Table of density of states near the Fermi level, density and Fermi velocity for crystals that contain gallium

Below are density of states near the Fermi level, density and Fermi velocity of 11 crystals that contain gallium, all computed with PBE using VASP 6.6.1.

```
crystal   structure  DOS within 0.2 eV of the Fermi level (states/eV per atom)  density (g/cm³)  mean Fermi velocity (×10⁵ m/s)
LiGa2Pd     Heusler                                                       0.26             7.07                           10.05
GaCu2        I4/mmm                                                       0.27             8.27                           10.53
Ga3Au         Fm-3m                                                       0.35             9.05                           10.95
GaInTeSe     P4/mmm                                                       0.36             6.11                            8.55
Ga2RhRu      P4/mmm                                                       0.38            10.26                            5.72
Ta2AlGa        Cmmm                                                       0.41            11.39                            5.54
Ga2NiAg        Amm2                                                       0.42             7.35                            6.93
TiGa2        I4/mmm                                                       0.57             6.27                            4.43
MnAlGa2     Heusler                                                       0.58             5.57                            6.29
Ga2FeAg        Amm2                                                       0.58             8.12                            3.49
MnGaPtOs      F-43m                                                       0.62            14.78                            2.52
```

Values of density of states near the Fermi level run from 0.26 states/eV per atom (LiGa2Pd) up to 0.62 states/eV per atom (MnGaPtOs). Where the density of states near the Fermi level is higher, the Fermi velocity is usually lower. An exception: Ga3Au has the higher density of states near the Fermi level (0.35 states/eV per atom against 0.26 states/eV per atom for LiGa2Pd) but a higher Fermi velocity (10.95 ×10⁵ m/s against 10.05 ×10⁵ m/s).